The table below lists the surface energy and net spin moment per atom of 11 films with (10-10) faces, all of which I calculated with PBE in VASP.

| crystal | crystal structure | film | surface energy (J/m²) | net moment per atom (μB) |
|---|---|---|---|---|
| Fe2Ni(10-10) | P-3m1 | 14.0 Å | 2.1 | 2.014 |
| Co(10-10) | hcp | 8.6 Å | 2.3 | 1.682 |
| Co2Pd(10-10) | CdI2 type | 4.6 Å | 1.9 | 1.340 |
| CoPd(10-10) | R-3m | 4.6 Å | 1.6 | 1.135 |
| Fe2Si(10-10) | P-3m1 | 6.8 Å | 2.2 | 1.127 |
| CoF3(10-10) | R-3c | 5.9 Å | 0.3 | 1.000 |
| TiCrS2(10-10) | P-3m1 | 5.9 Å | 0.6 | 0.987 |
| CoAg(10-10) | R-3m | 4.7 Å | 1.1 | 0.892 |
| MnNiTe2(10-10) | P-3m1 | 10.5 Å | 0.4 | 0.857 |
| TiFeS2(10-10) | P-3m1 | 11.6 Å | 0.6 | 0.562 |
| Al2Co(10-10) | P-3m1 | 4.8 Å | 1.2 | 0.475 |

The surface energy ranges from 0.3 J/m² for CoF3(10-10) to 2.3 J/m² for Co(10-10). In general I found that a higher surface energy goes together with a larger net spin moment per atom, but not in every case. I noticed at least one case that does not fit. With 1.2 J/m², the surface energy of Al2Co(10-10) is higher than the 0.3 J/m² of CoF3(10-10), but the net spin moment per atom of Al2Co(10-10) is smaller, at 0.475 μB against 1.000 μB.